Calculations with HSE06, run in VASP, supplied the band gaps of the 9 crystals that contain antimony collected in the table below. The geometry of each crystal came from an earlier relaxation with PBE, a method other than the one used for the values here. One column stands apart: the mean atomic mass is read off the formula, not obtained from the calculations.

<table>
<tr><th>crystal</th><th>band gap (eV)</th><th>mean atomic mass (u)</th></tr>
<tr><td>Na3SbO4 (P2/c)</td><td>3.719</td><td>32</td></tr>
<tr><td>LaSc2SbO6 (R32)</td><td>1.950</td><td>45</td></tr>
<tr><td>Al3SbAs2 (I-4m2)</td><td>1.860</td><td>59</td></tr>
<tr><td>Al4InSb5 (Imm2)</td><td>1.570</td><td>83</td></tr>
<tr><td>B6Sb3As2P (P31m)</td><td>1.080</td><td>51</td></tr>
<tr><td>Al4SbAsP2 (R3m)</td><td>0.955</td><td>46</td></tr>
<tr><td>AlGa2Sb3 (P3m1)</td><td>0.826</td><td>89</td></tr>
<tr><td>AlIn2Sb3 (I-4m2)</td><td>0.687</td><td>104</td></tr>
<tr><td>Ga3SbAsP (P3m1)</td><td>0.203</td><td>73</td></tr>
</table>

The band gap spans a range from 0.203 eV for Ga3SbAsP up to 3.719 eV for Na3SbO4. In most cases, the crystals with the larger band gap turn out to be the ones with the lower mean atomic mass. The trend does not always hold. Al3SbAs2 has a larger band gap than Al4SbAsP2 (1.860 eV against 0.955 eV), yet its mean atomic mass is higher: 59 u compared with 46 u. The 3 crystals in the table that contain phosphorus have a mean band gap of 0.746 eV, compared with 1.769 eV for the rest.